For each of 17 crystals that contain magnesium, volume per atom and density are given. These were obtained with r2SCAN, run in the unnamed code.

```
crystal               volume per atom (Å³)  density (g/cm³)
Sr2MgWO6 (I4/m)                      12.36              6.4
MgGaInSnN4 (Pm)                      13.64              5.8
MgCdSe2 (P-3m1)                      21.95              5.6
MgZn3SiSnO8 (R3m)                    10.57              5.6
MgCd2CoO4 (Cm)                       13.93              5.5
Sr2CaMgCu4As4 (C2/m)                 20.21              5.4
Mg2Cd2HgTeSe4 (C2)                   29.20              5.2
Mg6Te5Se (C2/m)                      25.35              4.7
Mg3Sb2 (P-3m1)                       26.18              4.0
MgCdSeS (P3m1)                       25.78              4.0
Mg2As2O7 (C2/m)                      11.81              4.0
Mg5CdAs4 (P-42m)                     23.76              3.7
MgCdS2 (I-42d)                       23.96              3.5
Mg2ZnCdS4 (Pm)                       22.53              3.3
MgZnS2 (P3m1)                        21.13              3.0
Mg3ZnS4 (P-43m)                      21.89              2.5
MgCN2 (P6_3/mmc)                     10.86              2.5
```

At 29.20 Å³, the volume per atom of Mg2Cd2HgTeSe4 is the largest in the table. The smallest is that of MgZn3SiSnO8, at 10.57 Å³. The density and the volume per atom appear unrelated here. Relation used: density equals mean atomic mass divided by volume per atom. The factor 1.6605 converts u/Å³ to g/cm³. Averaged over the 4 crystals that contain oxygen, the volume per atom is 12.17 Å³. Over the remaining crystals it is 22.03 Å³. The density of MgCdSe2 (5.6 g/cm³) is close to that of MgCd2CoO4 (5.5 g/cm³). Their volume per atom, however, is 21.95 Å³ and 13.93 Å³ respectively.